Work function and density of states near the Fermi level of films with (11-20) faces

The table lists 13 films with (11-20) faces with their work function and density of states near the Fermi level. All values come from r2SCAN+SOC calculations run in the unnamed plane-wave code. The structures were relaxed beforehand. That was done with PBE.

```
crystal           crystal structure                     film  work function (eV)  DOS within 0.2 eV of the Fermi level (states/eV per atom)
Zr3Hf2Ga(11-20)                   –  10 Å, Ga at the surface                 3.6                                                       1.17
MgZr3Hf2(11-20)                   –  10 Å, Mg at the surface                 3.3                                                       0.90
CoNiSi3Ge(11-20)                R3m                    5.8 Å                 4.9                                                       0.58
Cu2TeSe(11-20)                P-6m2                   10.1 Å                 5.2                                                       0.55
AuPdSn2(11-20)                P-3m1                    6.3 Å                 4.3                                                       0.47
TaW2N3(11-20)                 P-6m2                    8.7 Å                 4.5                                                       0.43
NbN(11-20)                        –   8 Å, Nb at the surface                 3.9                                                       0.39
AlAg(11-20)                    R-3m                   13.3 Å                 4.4                                                       0.38
TaMoCN(11-20)                  P3m1                    4.4 Å                 4.0                                                       0.37
SiGe2Pb(11-20)                 P3m1                    8.5 Å                 4.3                                                       0.34
Ti3WC4(11-20)                  R-3m                    7.7 Å                 4.0                                                       0.34
Ag2F(11-20)               CdI2 type                    4.6 Å                 4.3                                                       0.24
In2BSb2P(11-20)                P3m1                    6.3 Å                 4.2                                                       0.19
```

Zr3Hf2Ga(11-20) has the highest density of states near the Fermi level here, 1.17 states/eV per atom. In2BSb2P(11-20) has the lowest, 0.19 states/eV per atom. Does the density of states near the Fermi level follow the work function? In this table, not in any clear way.